### Crystals that contain gallium: minimum optical phonon frequency, band gap and maximum zone-centre phonon frequency without LO shift

Given below are minimum optical phonon frequency, band gap and maximum zone-centre phonon frequency without LO shift of 7 crystals that contain gallium, as calculated with PBEsol using VASP.

| crystal | structure | min. optical phonon at Γ (cm⁻¹) | band gap (eV) | max. phonon at Γ, no LO shift (cm⁻¹) |
|---|---|---|---|---|
| AlGaCo2 | P4/mmm | 195.2 | 0.00 | 367.5 |
| Ga5SbAsP3 | R3m | 39.6 | 0.00 | 358.4 |
| GaNi2Ru | Heusler | 151.1 | 0.00 | 217.8 |
| Ga3SbAs2 | Imm2 | 59.9 | 0.00 | 260.5 |
| AlGa3Sb4 | P-4m2 | 50.4 | 0.28 | 329.2 |
| Zn2GaCuTe4 | I-42m | 53.8 | 0.70 | 200.7 |
| YMgGaSnN4 | Pm | 96.5 | 0.80 | 644.3 |

No clear relation between the minimum optical phonon frequency and the maximum zone-centre phonon frequency without LO shift is seen in this table. Band gaps calculated with PBEsol are usually smaller than measured ones.